Density of states near the Fermi level and work function of films that contain hafnium

This table holds calculated density of states near the Fermi level and work function for 13 films that contain hafnium. The method is PBEsol, the program Quantum ESPRESSO.

| crystal | crystal structure | film | DOS within 0.2 eV of the Fermi level (states/eV per atom) | work function (eV) |
|---|---|---|---|---|
| Hf2PtSi3(100) | – | 10 Å, Pt at the surface | 0.454 | 4.92 |
| HfTi2(100) | C2/m | 7.3 Å | 1.788 | 4.59 |
| HfRu(110) | – | 9 Å, Hf at the surface | 0.585 | 4.51 |
| HfGa2(001) | I4_1/amd | 18.9 Å | 0.307 | 3.98 |
| Hf3C2N(001) | Immm | 9.7 Å | 0.410 | 3.90 |
| Hf2Mn5Pd3Ge5(10-10) | – | 10 Å, Hf at the surface | 0.695 | 3.80 |
| Hf3S4(001) | C2/m | 11.2 Å | 0.463 | 3.72 |
| Hf2Ge(101) | – | 8 Å, Hf at the surface | 0.718 | 3.65 |
| ScHfSi(10-10) | P6_3/mmc | 12.1 Å | 1.022 | 3.45 |
| HfWO4(010) | – | 10 Å, O at the surface | 0.660 | 3.37 |
| HfTaO4(101) | P4/mmm | 5.8 Å | 0.708 | 3.08 |
| HfSi(100) | – | 14 Å, Hf at the surface | 0.508 | 2.87 |
| ScHf3Si4(100) | – | 14 Å, Sc at the surface | 0.441 | 2.37 |

Across this table, work function and density of states near the Fermi level are not clearly related. The density of states near the Fermi level hardly differs between Hf2PtSi3(100) (0.454 states/eV per atom) and Hf3S4(001) (0.463 states/eV per atom), while the work function does (4.92 eV against 3.72 eV).